### Densities of states near the Fermi level of crystals that contain nitrogen

For 16 crystals that contain nitrogen the densities of states near the Fermi level were computed with LDA, using FLEUR, and the results are listed below. For the structures themselves, a relaxation with PBEsol was done first, and these calculations start from it. Unlike the other columns, the mean atomic mass does not depend on the calculations. It is given by the formula.

| crystal | mean atomic mass (u) | DOS within 0.2 eV of the Fermi level (states/eV per atom) |
|---|---|---|
| TaMo2CN2 (P-6m2) | 68.8 | 0.306 |
| Ti2NO (R-3m) | 31.4 | 0.404 |
| NbMoN2 (P3m1) | 54.2 | 0.594 |
| Ag3IrN (Pm-3m) | 106.0 | 0.778 |
| HfN (WC type) | 96.2 | 0.745 |
| TiNbWN3 (P3m1) | 61.1 | 0.421 |
| Pb2IN (R-3m) | 138.8 | 0.148 |
| HfTi3N4 (P-6m2) | 47.3 | 0.327 |
| Hf2NbMoN4 (P-6m2) | 75.2 | 0.428 |
| Ti4CN3 (C2/m) | 30.7 | 0.364 |
| AlGaSbN (Pmm2) | 58.1 | 0.307 |
| Zr2Ti2VN5 (R-3m) | 39.9 | 0.471 |
| Ti2NbN3 (Immm) | 38.4 | 0.408 |
| CrMoN2 (Pmm2) | 44.0 | 0.621 |
| Hf2TaN3 (P-6m2) | 96.7 | 0.567 |
| Ti2VCN2 (Imm2) | 31.1 | 0.459 |

The highest density of states near the Fermi level in the table belongs to Ag3IrN (0.778 states/eV per atom), and the lowest to Pb2IN (0.148 states/eV per atom). Comparing the density of states near the Fermi level with the mean atomic mass across the table, no obvious trend shows up.